This table gives volume per atom and density for 14 crystals of two elements. They were computed in VASP at the PBE level.

| crystal | structure | volume per atom (Å³) | density (g/cm³) |
|---|---|---|---|
| TiSi2 | Cmcm | 14.4 | 4.0 |
| NaZr | zinc blende | 35.3 | 2.7 |
| Ti2C | I4_1/amd | 13.4 | 4.5 |
| Mo3Si4 | Pm-3m | 17.3 | 5.5 |
| Hf3H | Pm-3n | 19.1 | 11.7 |
| Na2P3 | P-3m1 | 20.6 | 2.2 |
| GaN | rock salt | 9.8 | 7.1 |
| Pt2Mo | Immm | 15.4 | 17.5 |
| La2Os | cubic Laves | 25.6 | 10.1 |
| PC | P-3m1 | 14.1 | 2.5 |
| GaO | CsCl type | 11.4 | 6.2 |
| Ta4Ge3 | Pm-3m | 21.6 | 10.3 |
| In2Se3 | Cmmm | 36.6 | 4.2 |
| Ga3S | Cu3Au type | 20.0 | 5.0 |

The largest volume per atom in the table belongs to In2Se3, at 36.6 Å³, and the smallest to GaN, at 9.8 Å³. Within this table, the density does not follow the volume per atom in any clear way. For any crystal, density equals mean atomic mass over volume per atom. A mass in u divided by a volume in Å³, times 1.6605, yields the density in g/cm³. Splitting the table gives a mean volume per atom of 13.7 Å³ for the 3 crystals that contain gallium and 21.2 Å³ for all others.